## Crystals that contain platinum compared by elastic constant C33, Young's modulus, bulk modulus and Poisson's ratio

The table below lists the elastic constant C33, Young's modulus, bulk modulus and Poisson's ratio of 6 crystals that contain platinum, calculated with LDA in SIESTA 5.4.2.

| crystal | structure | C33 (GPa) | Young's modulus (GPa) | bulk modulus (GPa) | Poisson's ratio |
|---|---|---|---|---|---|
| PtSn2S6 | P-3m1 | 35 | 75 | 50 | 0.25 |
| PtMoTe4 | P-6m2 | 59 | 74 | 51 | 0.26 |
| PtSnS4 | P-3m1 | 44 | 86 | 59 | 0.26 |
| PtSe2 | CdI2 type | 70 | 103 | 78 | 0.28 |
| PtPb2 | P-3m1 | 91 | 42 | 62 | 0.39 |
| Pt2NCl | P-4m2 | 280 | 49 | 164 | 0.45 |

As a rule, though with exceptions, a crystal whose bulk modulus is higher also has a higher Poisson's ratio. Not every pair follows it, however. For PtSe2 the bulk modulus is 78 GPa and for PtPb2 it is 62 GPa, so PtSe2 has the higher bulk modulus, but its Poisson's ratio of 0.28 is lower than the 0.39 found for PtPb2. The bulk modulus ranges from 50 GPa for PtSn2S6 to 164 GPa for Pt2NCl.